### Computed Poisson's ratio and elastic constant C12 for a set of crystals of space group R3 that contain oxygen

This table contains calculated Poisson's ratio and elastic constant C12 for 14 crystals of space group R3 that contain oxygen. Method: PBE. Code: VASP.

| crystal | Poisson's ratio | C12 (GPa) |
|---|---|---|
| ScGa3O6 | 0.32 | 155.69 |
| ScGa2InO6 | 0.32 | 147.61 |
| LuSc2AlO6 | 0.30 | 147.14 |
| Mg2TiSiO6 | 0.27 | 143.02 |
| Al3BiO6 | 0.28 | 138.07 |
| Sc2AlBiO6 | 0.32 | 135.08 |
| Cd2GeSnO6 | 0.29 | 128.69 |
| Mg2HfGeO6 | 0.28 | 125.37 |
| ZnCdSn2O6 | 0.37 | 122.82 |
| TaNbAg2O6 | 0.38 | 112.59 |
| LiTa2AgO6 | 0.28 | 54.16 |
| Li2SnTeO6 | 0.22 | 53.74 |
| NaLiTa2O6 | 0.23 | 41.09 |
| LiNbMoO6 | 0.33 | 21.12 |

The Poisson's ratio does not follow the elastic constant C12 in any consistent way here.